### Calculated band gap, effective hole mass and effective electron mass of crystals that contain boron

For 6 crystals that contain boron, the band gap, effective hole mass and effective electron mass were calculated with LAK. The calculations were performed with VASP, and the results are collected in the table. The geometries were not relaxed in these calculations but had been optimized earlier with PBEsol. The mean atomic mass is given for reference and is derived from the chemical formula alone.

```
crystal  structure  band gap (eV)  hole mass (mₑ)  electron mass (mₑ)  mean atomic mass (u)
AlBN2         P3m1            5.2            0.82                0.51                  16.5
Al7BN8        P3m1            4.8            0.88                0.40                  19.5
Sc3BN4          Pm            1.1            3.82                0.93                  25.2
GaB4P5          Cm            1.0            0.31                0.31                  26.8
InBN2         P3m1            1.3            0.48                0.22                  38.4
GaInBP3       P3m1            0.7            0.30                0.21                  48.0
```

With 5.2 eV, AlBN2 has the largest band gap of all crystals in the table, whereas the band gap of GaInBP3 is smallest, at 0.7 eV. In general, a larger band gap is accompanied by a lower mean atomic mass. Counter to this tendency, the mean atomic mass of InBN2 (38.4 u) is higher than that of Sc3BN4 (25.2 u), even though the band gap of InBN2 is larger (1.3 eV vs 1.1 eV).